# On the outward shift of the neighbours and maximum shift of a host atom of point defects in crystals that contain oxygen

The table below lists the outward shift of the neighbours and maximum shift of a host atom of 9 point defects in crystals that contain oxygen, which I calculated with MACE-MPA-0 in MACE.

```
crystal     crystal structure                                               defect  mean outward shift of neighbours (Å)  max. shift of a host atom (Å)
TiSiO4                   Pnc2                         Ti vacancy, cell of 23 atoms                                 0.080                          0.160
TiGeO4                   Cmmm  O vacancy (next to 2 Ge and 1 Ti), cell of 23 atoms                                 0.142                          0.294
BaSrHf2O6              P4/mmm            O vacancy (site 1 of 2), cell of 29 atoms                                 0.072                          0.180
Mg2Al3GaO8                 Cm            O vacancy (site 2 of 8), cell of 27 atoms                                -0.110                          0.990
NaTlO2                   R-3m                         Na vacancy, cell of 27 atoms                                 0.121                          0.127
Mg3Mn2O5                 C2/m    Mn-on-Mg antisite (site 1 of 2), cell of 30 atoms                                 0.055                          0.078
ZrTi3O8                  C222            O vacancy (site 1 of 3), cell of 35 atoms                                 0.243                          0.308
TiMoBi2O8                  C2            O vacancy (site 2 of 4), cell of 23 atoms                                 0.591                          0.687
MgSn2O4                  Imma            O vacancy (3-fold site), cell of 27 atoms                                -0.016                          0.596
```

Of the crystals in the table, the O vacancy in TiMoBi2O8 has the largest outward shift of the neighbours (0.591 Å) and the O vacancy in Mg2Al3GaO8 the smallest (-0.110 Å). In this set, the outward shift of the neighbours and the maximum shift of a host atom appear to vary independently of each other. If I average the outward shift of the neighbours over the 4 crystals that contain titanium, I get 0.264 Å. For the rest the mean is 0.024 Å.